The table below lists the effective electron mass, band gap and formation energy of 10 crystals of space group C2/m that contain oxygen, calculated with LDA in VASP. The chemical formula fixes the mean atomic mass, so this quantity requires no calculation.

```
crystal     mean atomic mass (u)  electron mass (mₑ)  band gap (eV)  formation energy (eV/atom)
La2AlGaO6                     47                0.68          3.871                       -3.45
Ba4HfSnO8                     70                0.49          3.317                       -3.14
Ba4ZrSnO8                     63                0.49          3.348                       -3.10
La2AlBiO6                     61                1.16          2.312                       -3.07
LiTaO3                        47                1.11          3.981                       -2.98
HfSiGe2O8                     40                0.39          2.548                       -2.75
In2Si2O7                      36                0.37          3.034                       -2.63
CaZn3O4                       38                0.24          1.700                       -2.04
Ga3InCu4O8                    44                0.48          0.939                       -1.55
Zn3CdO4                       47                0.18          0.500                       -1.49
```

Values of the formation energy extend from -1.49 eV/atom in the case of Zn3CdO4 to -3.45 eV/atom in the case of La2AlGaO6. There is a general tendency for the formation energy to be lower when the band gap is larger. Compared with Ba4HfSnO8, LiTaO3 has a larger band gap (3.981 eV versus 3.317 eV) but a higher formation energy (-2.98 eV/atom versus -3.14 eV/atom), contrary to the general pattern. Calculations with LDA generally underestimate band gaps compared with measurement.